The table lists Poisson's ratio, transverse speed of sound and density for 8 crystals of four elements, calculated with MACE-MPA-0 in MACE 0.3.16.

| crystal | structure | Poisson's ratio | transverse speed of sound (km/s) | density (g/cm³) |
|---|---|---|---|---|
| TiTaNb2Co8 | R3m | 0.3526 | 2.74 | 9.66 |
| Zn2Cd2TeS3 | P3m1 | 0.3473 | 1.82 | 4.75 |
| Na2MgSi2O6 | R-3 | 0.2566 | 3.47 | 2.70 |
| Sc2AlGa3N6 | Pm | 0.2912 | 4.23 | 5.56 |
| Mg4SiSnO8 | P3m1 | 0.3891 | 2.48 | 3.75 |
| GaInAsN | Pc | 0.3373 | 2.12 | 5.85 |
| GaInTeSe | C2 | 0.2034 | 1.35 | 5.20 |
| Sr2VAsO6 | P4/mmm | 0.2714 | 3.77 | 5.41 |

Of all entries, TiTaNb2Co8 has the highest density, 9.66 g/cm³, and Na2MgSi2O6 the lowest density, 2.70 g/cm³. A relation between density and Poisson's ratio cannot be made out from these values. Averaged over the 3 crystals that contain oxygen, the density is 3.95 g/cm³. Over the others it is 6.20 g/cm³.